Using UPET 0.3.1 with PET-OMAD-S, the formation energy, mean nearest-neighbour distance and density were calculated for 9 crystals that contain antimony, and the results are collected in the table below. The mean atomic mass does not come from the calculations, since it is fixed by the chemical formula.

```
crystal   structure  mean atomic mass (u)  formation energy (eV/atom)  mean nearest-neighbour distance (Å)  density (g/cm³)
Cu4SbAs        P4mm                 75.14                      0.0283                                 2.50            8.430
InSb      CsCl type                118.29                      0.0870                                 3.23            7.581
SnSb           Pmna                120.23                      0.0366                                 3.04            7.246
GeSb2Te4       R-3m                118.08                     -0.0261                                 2.98            6.813
Ge3Sb4        Fd-3m                100.70                      0.3164                                 2.72            5.952
Cu3SbSe4      I-42m                 78.54                     -0.1566                                 2.40            5.896
AlSb           Immm                 74.37                      0.0492                                 2.80            5.521
Al2GaSb3       Imm2                 81.49                     -0.1176                                 2.65            4.678
ScSbS2         C2/c                 57.71                     -1.2015                                 2.55            4.178
```

As a rough trend, the mean nearest-neighbour distance is larger for crystals whose mean atomic mass is higher. Cu3SbSe4 departs from this tendency: its mean atomic mass is higher than that of AlSb (78.54 u against 74.37 u), yet its mean nearest-neighbour distance is smaller (2.40 Å against 2.80 Å).